Logged here are 12 sulfur vacancies with their defect formation energy, maximum shift of a host atom and outward shift of the neighbours, computed at the MACE-MPA-0 level using MACE.

<table>
<tr><th>crystal</th><th>crystal structure</th><th>defect</th><th>defect formation energy (eV)</th><th>max. shift of a host atom (Å)</th><th>mean outward shift of neighbours (Å)</th></tr>
<tr><td>ScAgS2</td><td>R3m</td><td>S vacancy (4-fold site), cell of 27 atoms</td><td>2.841</td><td>1.638</td><td>-0.3</td></tr>
<tr><td>Al2H2SO3</td><td>–</td><td>S vacancy, sheet, cell of 31 atoms</td><td>0.719</td><td>1.593</td><td>-1.4</td></tr>
<tr><td>Zn4SeS3</td><td>P3m1</td><td>S vacancy (site 3 of 3), cell of 31 atoms</td><td>3.937</td><td>0.848</td><td>-0.2</td></tr>
<tr><td>Zn2SeS</td><td>P3m1</td><td>S vacancy (site 1 of 3), cell of 47 atoms</td><td>3.587</td><td>0.753</td><td>-0.2</td></tr>
<tr><td>Zn3TeSeS</td><td>P3m1</td><td>S vacancy, +0.75% biaxial strain in the (0001) plane, cell of 23 atoms</td><td>3.281</td><td>0.683</td><td>0.0</td></tr>
<tr><td>AlInS3</td><td>P6_3/mmc</td><td>S vacancy (3-fold site), cell of 29 atoms</td><td>3.142</td><td>0.596</td><td>-0.1</td></tr>
<tr><td>ZrHfS4</td><td>–</td><td>S vacancy (next to 2 Hf and 1 Zr), sheet, cell of 35 atoms</td><td>2.306</td><td>0.384</td><td>0.4</td></tr>
<tr><td>Hf2SeS3</td><td>–</td><td>S vacancy (site 1 of 3), sheet, cell of 35 atoms</td><td>2.828</td><td>0.363</td><td>0.4</td></tr>
<tr><td>NbWS4</td><td>–</td><td>S vacancy (next to 1 Nb and 2 W), sheet, cell of 35 atoms</td><td>2.404</td><td>0.350</td><td>0.2</td></tr>
<tr><td>TlBiS2</td><td>R-3m</td><td>S vacancy, cell of 27 atoms</td><td>1.524</td><td>0.146</td><td>0.1</td></tr>
<tr><td>MoS2</td><td>–</td><td>S vacancy, sheet, cell of 35 atoms</td><td>1.169</td><td>0.056</td><td>0.0</td></tr>
<tr><td>Nb3S4</td><td>P6_3/m</td><td>S vacancy (6-fold site), cell of 27 atoms</td><td>3.123</td><td>0.038</td><td>0.0</td></tr>
</table>

Of the crystals listed, the S vacancy in ScAgS2 has the largest maximum shift of a host atom, at 1.638 Å, whilst the S vacancy in Nb3S4 has the smallest, at 0.038 Å. Taken across the table, the crystals with the larger outward shift of the neighbours mostly show the smaller maximum shift of a host atom. It does not hold for the S vacancy in ZrHfS4 against the S vacancy in Nb3S4: outward shift of the neighbours 0.4 Å against 0.0 Å, but maximum shift of a host atom 0.384 Å against 0.038 Å, so the maximum shift of a host atom of the S vacancy in ZrHfS4 is larger.

Neutral defects throughout. The energies assume atoms are exchanged with the pure elements.